## Computed distance to the site's neighbours, density of states near the Fermi level and change in volume per atom for antimony-doped crystals

For 18 antimony-doped crystals, we calculated the distance to the site's neighbours, density of states near the Fermi level and change in volume per atom with PBEsol, using the unnamed code, and the results are collected in the table below.

| crystal | crystal structure | defect | mean distance to neighbours (Å) | DOS within 0.4 eV of the Fermi level (states/eV per atom) | change in volume (%) |
|---|---|---|---|---|---|
| CoSe | NiAs type | Sb-doped, cell of 36 atoms | 2.657 | 0.92 | 4.863 |
| BaFe2As2 | I4/mmm | Sb-doped, cell of 25 atoms | 2.446 | 0.77 | 1.873 |
| Cr3Si | Pm-3n | Sb-doped, cell of 32 atoms | 2.689 | 0.75 | 3.026 |
| Zr3Ti3SiGe2 | P-62m | Sb-doped, cell of 54 atoms | 2.851 | 0.71 | 0.731 |
| FeSi | CsCl type | Sb-doped, cell of 32 atoms | 2.454 | 0.66 | 3.200 |
| MnPt3 | Cu3Au type | Sb-doped, cell of 32 atoms | 2.781 | 0.65 | 1.409 |
| FeGe2 | I4/mcm | Sb-doped, cell of 24 atoms | 2.921 | 0.60 | 2.167 |
| Th2Sn3Bi3 | R-3m | Sb-doped, cell of 32 atoms | 3.395 | 0.59 | 0.062 |
| Hf5Ge3 | P6_3/mcm | Sb-doped, cell of 32 atoms | 2.959 | 0.52 | 1.214 |
| Co3PdSi3Ge | R3 | Sb-doped, cell of 32 atoms | 2.705 | 0.41 | 2.025 |
| AlCo2Si2 | P-3m1 | Sb-doped, cell of 45 atoms | 2.659 | 0.32 | 1.753 |
| Ag | P6_3/mmc | Sb-doped, cell of 36 atoms | 2.918 | 0.28 | 0.978 |
| PdPt3Si3Ge | Pm | Sb-doped, cell of 32 atoms | 2.774 | 0.28 | 2.297 |
| Si2GeSnC2 | Imm2 | Sb-doped, cell of 30 atoms | 2.116 | 0.25 | 3.622 |
| Mg4CdTe4Se | R-3m | Sb-doped, cell of 30 atoms | 2.953 | 0.19 | −0.127 |
| SiSn | R3m | Sb-doped, cell of 32 atoms | 2.804 | 0.17 | 0.181 |
| GeSn5 | Cm | Sb-doped, cell of 24 atoms | 2.878 | 0.16 | 0.890 |
| Ge7SnC4 | Cm | Sb-doped, cell of 36 atoms | 2.485 | 0.12 | 2.779 |

The values of the change in volume per atom span from −0.127 %, found for Sb-doped Mg4CdTe4Se, to 4.863 %, found for Sb-doped CoSe. The change in volume per atom and the distance to the site's neighbours largely run against each other, so a larger change in volume per atom mostly comes with a smaller distance to the site's neighbours.

Compare Sb-doped Cr3Si with Sb-doped BaFe2As2. The change in volume per atom is larger for Sb-doped Cr3Si (3.026 % against 1.873 %), but the distance to the site's neighbours of Sb-doped Cr3Si is larger (2.689 Å against 2.446 Å). Another case that runs against the trend involves Sb-doped FeGe2 and Sb-doped MnPt3. Although the change in volume per atom of Sb-doped FeGe2 is larger (2.167 % versus 1.409 %), its distance to the site's neighbours (2.921 Å) is larger than that of Sb-doped MnPt3 (2.781 Å).